A computational survey of formation energy and mean nearest-neighbour distance in crystals that contain iodine

Using VASP 6.6.1 at the r2SCAN+D3(BJ) level, we have calculated the formation energy and mean nearest-neighbour distance of 13 crystals that contain iodine. The results are collected in the table below. The mean atomic mass listed in the table is obtained from the composition alone and not from the calculations.

| crystal | structure | formation energy (eV/atom) | mean atomic mass (u) | mean nearest-neighbour distance (Å) |
|---|---|---|---|---|
| As2I2F11 | C2 | −1.9936 | 40.8 | 1.857 |
| Mg3ICl5 | P31m | −2.0616 | 41.9 | 2.527 |
| LaIO | P4/nmm | −3.2647 | 93.9 | 2.753 |
| PTeI | P3m1 | −0.0459 | 95.2 | 2.784 |
| CuI | rock salt | −0.1468 | 95.2 | 2.830 |
| ReMoP2I2 | Pmc2_1 | −0.0111 | 99.7 | 2.478 |
| PI5 | P4/nmm | −0.1834 | 110.9 | 2.597 |
| TaPI | P3m1 | −0.3754 | 112.9 | 2.601 |
| CsPbI3 | cubic perovskite | −1.3755 | 144.2 | 3.408 |
| HgI | I4/mmm | −0.4788 | 163.7 | 2.697 |
| BiI | zinc blende | 0.5293 | 167.9 | 3.226 |
| BiI | rock salt | 0.1538 | 167.9 | 3.331 |
| Bi2TeI | R-3m | −0.3779 | 168.1 | 3.098 |

On the whole, the data show a positive tendency, with a larger mean nearest-neighbour distance mostly found alongside a higher mean atomic mass. TaPI and CuI run counter to this tendency. The mean atomic mass of TaPI (112.9 u) exceeds that of CuI (95.2 u), whereas the mean nearest-neighbour distance of TaPI (2.601 Å) is smaller than that of CuI (2.830 Å). Values of the mean nearest-neighbour distance range from 1.857 Å for As2I2F11 to 3.408 Å for CsPbI3.